Calculated work function and surface energy of films with (10-11) faces

We report here the work function and surface energy of 13 films with (10-11) faces, each calculated with PBEsol in VASP.

```
crystal             crystal structure    film  work function (eV)  surface energy (J/m²)
LaAu2(10-11)                   P6/mmm  10.8 Å               3.251                    0.8
Nb2WMo2(10-11)                   R-3m  11.3 Å               3.477                    3.3
TiO(10-11)                      P-62m   9.5 Å               3.515                    1.8
LiAg3(10-11)                 P6_3/mmc  10.1 Å               3.590                    1.0
In4Te3(10-11)                    R-3m  11.1 Å               4.230                    0.4
Bi(10-11)                        R-3m  18.6 Å               4.270                    0.4
Te(10-11)                      P3_121   9.5 Å               4.369                    0.2
SnP3(10-11)                      R-3m  16.3 Å               4.545                    0.4
GeBi2Te2Se2(10-11)               R-3m  10.7 Å               4.584                    0.3
Ni2Cu3(10-11)                    R-3m   6.4 Å               4.790                    2.3
CoRh(10-11)                      R-3m   6.7 Å               4.891                    2.5
SiC4(10-11)                      R-3m   9.5 Å               5.145                    2.4
Pd2Pt3(10-11)                    R-3m   4.8 Å               5.573                    2.1
```

Comparing the work function with the surface energy across the table reveals no clear trend. For the 3 entries that contain tellurium, the mean surface energy is 0.3 J/m², against 1.7 J/m² for the others.